Maximum atomic spin moments across a set of crystals of space group P3m1

Using optB86b-vdW calculations run in VASP, the maximum atomic spin moments were determined for 10 crystals of space group P3m1. The results are shown below. Before these calculations, the structures were relaxed with a different method, PBE+D3(BJ). The column for the mean atomic mass requires no calculation, as its values are determined by the chemical formula alone.

```
crystal,mean atomic mass (u),max. spin moment of an atom (μB)
NaTiWO4,45.5,0.56
Ti3VSe3S5,49.3,0.78
VSnSeS3,57.5,1.17
HfV4Se5S5,62.5,0.77
VSn2Se2S4,63.8,1.19
VMoSe3S,69.3,0.80
VW3Se3S5,83.3,0.69
NbReSe2S2,83.5,0.15
V2Pt2Se7S,89.7,1.40
VWTe2Se2,108.0,0.76
```

At 1.40 μB, the maximum atomic spin moment of V2Pt2Se7S is largest among these crystals, and at 0.15 μB, that of NbReSe2S2 is smallest. The maximum atomic spin moment and the mean atomic mass do not appear to be related in any consistent way for these crystals. HfV4Se5S5 and VWTe2Se2 have almost the same maximum atomic spin moment, 0.77 μB and 0.76 μB, yet their values of the mean atomic mass differ clearly, at 62.5 u and 108.0 u.